### Data set of iron-doped crystals: change in volume per atom, substitution energy and distance to the site's neighbours

This table lists the change in volume per atom, substitution energy and distance to the site's neighbours of 8 iron-doped crystals. All values were calculated with PET-OMat-S in UPET.

| crystal | crystal structure | defect | change in volume (%) | substitution energy (eV) | mean distance to neighbours (Å) |
|---|---|---|---|---|---|
| MgSe | zinc blende | Fe-doped, cell of 54 atoms | −0.59 | 2.681 | 2.4951 |
| AlCo2Si2 | P-3m1 | Fe-doped, cell of 30 atoms | −0.31 | 0.971 | 2.3914 |
| W | bcc | Fe-doped, cell of 32 atoms | −0.84 | 1.054 | 2.7369 |
| TaNbAl6 | P4/mmm | Fe-doped, cell of 32 atoms | −0.44 | 1.086 | 2.8010 |
| TaCo2 | cubic Laves | Fe-doped, cell of 24 atoms | 0.31 | 0.061 | 2.3651 |
| Nb3Al | Pm-3n | Fe-doped, cell of 32 atoms | −0.93 | 0.417 | 2.8535 |
| ZnBe6Ni | R-3m | Fe-doped, cell of 32 atoms | 1.31 | 0.022 | 2.4425 |
| Cr | bcc | Fe-doped, cell of 32 atoms | −0.18 | 0.456 | 2.4817 |

The change in volume per atom and the distance to the site's neighbours mostly move in opposite directions: a larger change in volume per atom usually comes with a smaller distance to the site's neighbours. Compare Fe-doped TaNbAl6 with Fe-doped MgSe. Although Fe-doped TaNbAl6 has the larger change in volume per atom (−0.44 %, against −0.59 %), its distance to the site's neighbours of 2.8010 Å is larger than the 2.4951 Å of Fe-doped MgSe.

All defects are neutral, and their energies refer to atoms exchanged with the pure elements.